### Calculated density of states near the Fermi level and mean nearest-neighbour distance for films with (010) faces

This entry gives density of states near the Fermi level and mean nearest-neighbour distance for 17 films with (010) faces. The values come from PBE calculations in the unnamed plane-wave code.

```
crystal           crystal structure                     film  DOS within 0.2 eV of the Fermi level (states/eV per atom)  mean nearest-neighbour distance (Å)
Ba3Al2Si2(010)                    –  10 Å, Ba at the surface                                                        0.7                                 2.88
TiW2(010)                      Cmmm                    6.7 Å                                                        1.2                                 2.71
TiNbGe4(010)                   Amm2                    5.6 Å                                                        0.8                                 2.62
W5Mo(010)                      Cmmm                    4.5 Å                                                        1.0                                 2.61
Hf3CoPd2Ge3(010)               Amm2                   17.7 Å                                                        0.5                                 2.59
W2Si3Ge(010)                      –  12 Å, Ge at the surface                                                        0.6                                 2.56
In2Ni3Sb2(010)                   Cm                    4.1 Å                                                        0.7                                 2.53
TiSi(010)                      Pnma                    7.3 Å                                                        0.7                                 2.46
MnCuAs(010)                    Pnma                    7.4 Å                                                        0.6                                 2.43
TiPtSi2(010)                      –   9 Å, Si at the surface                                                        0.6                                 2.42
NiPtGe2(010)                 Pmn2_1                    5.6 Å                                                        0.6                                 2.39
NiIrSi2(010)                 Pmc2_1                    6.0 Å                                                        0.6                                 2.30
Ti5Si3C2(010)                     –    9 Å, C at the surface                                                        0.5                                 2.14
HfNbO4(010)                    Pmmn                    5.4 Å                                                        0.3                                 2.04
TiNbO4(010)                    Cmmm                    6.8 Å                                                        0.7                                 1.92
Si5GeC2(010)                     Cm                   14.2 Å                                                        0.2                                 1.90
IrMoO5(010)                    Amm2                    3.9 Å                                                        0.3                                 1.87
```

Ba3Al2Si2(010) has the largest mean nearest-neighbour distance in the table, 2.88 Å. IrMoO5(010) has the smallest mean nearest-neighbour distance, 1.87 Å. There is a tendency here. Crystals with a larger mean nearest-neighbour distance usually have a higher density of states near the Fermi level. Compare Hf3CoPd2Ge3(010) with TiNbO4(010). Hf3CoPd2Ge3(010) has the larger mean nearest-neighbour distance (2.59 Å against 1.92 Å), but its density of states near the Fermi level is lower (0.5 states/eV per atom against 0.7 states/eV per atom). Compare W5Mo(010) with Hf3CoPd2Ge3(010). Mean nearest-neighbour distance: 2.61 Å and 2.59 Å, nearly the same. Density of states near the Fermi level: 1.0 states/eV per atom and 0.5 states/eV per atom, clearly different.